All the values in the table below come from calculations, not measurements: PET-OMAD-S in UPET 0.3.1 was used to work out the mean nearest-neighbour distance, density and formation energy of 12 crystals that contain nitrogen.

```json
[
  {"crystal": "BaN2 (I4/mmm)", "mean nearest-neighbour distance (Å)": 1.709, "density (g/cm³)": 5.10, "formation energy (eV/atom)": -0.65},
  {"crystal": "AlGa5PN5 (P3m1)", "mean nearest-neighbour distance (Å)": 1.965, "density (g/cm³)": 5.32, "formation energy (eV/atom)": -0.59},
  {"crystal": "Ta2PN2Cl (Pc)", "mean nearest-neighbour distance (Å)": 2.202, "density (g/cm³)": 9.05, "formation energy (eV/atom)": -0.86},
  {"crystal": "Zr2TiMoN4 (I-4m2)", "mean nearest-neighbour distance (Å)": 2.165, "density (g/cm³)": 7.42, "formation energy (eV/atom)": -1.52},
  {"crystal": "ZrTi2N3 (I4/mmm)", "mean nearest-neighbour distance (Å)": 2.088, "density (g/cm³)": 6.18, "formation energy (eV/atom)": -1.91},
  {"crystal": "YAl4GaN6 (P3m1)", "mean nearest-neighbour distance (Å)": 1.926, "density (g/cm³)": 4.14, "formation energy (eV/atom)": -1.24},
  {"crystal": "ScAlInN3 (Cm)", "mean nearest-neighbour distance (Å)": 2.000, "density (g/cm³)": 4.80, "formation energy (eV/atom)": -1.05},
  {"crystal": "ScGaN2 (Cm)", "mean nearest-neighbour distance (Å)": 1.985, "density (g/cm³)": 4.78, "formation energy (eV/atom)": -1.15},
  {"crystal": "TiMo2N (P4/nmm)", "mean nearest-neighbour distance (Å)": 2.194, "density (g/cm³)": 8.44, "formation energy (eV/atom)": -0.90},
  {"crystal": "AlIn4BN6 (P3m1)", "mean nearest-neighbour distance (Å)": 1.950, "density (g/cm³)": 6.13, "formation energy (eV/atom)": -0.14},
  {"crystal": "Nb7MoN8 (Pmmm)", "mean nearest-neighbour distance (Å)": 2.173, "density (g/cm³)": 8.54, "formation energy (eV/atom)": -1.06},
  {"crystal": "ScInN2 (Cmmm)", "mean nearest-neighbour distance (Å)": 2.237, "density (g/cm³)": 6.55, "formation energy (eV/atom)": -0.91}
]
```

The density ranges from 4.14 g/cm³ for YAl4GaN6 up to 9.05 g/cm³ for Ta2PN2Cl. As a rule, crystals with a higher density also have a larger mean nearest-neighbour distance, though there are exceptions. Compared with ScAlInN3, AlIn4BN6 has the higher density (6.13 g/cm³ against 4.80 g/cm³), yet its mean nearest-neighbour distance of 1.950 Å is smaller than the 2.000 Å of ScAlInN3. Among the crystals in the table, 3 contain molybdenum. Their mean density is 8.13 g/cm³, whereas the mean for the others is 5.78 g/cm³.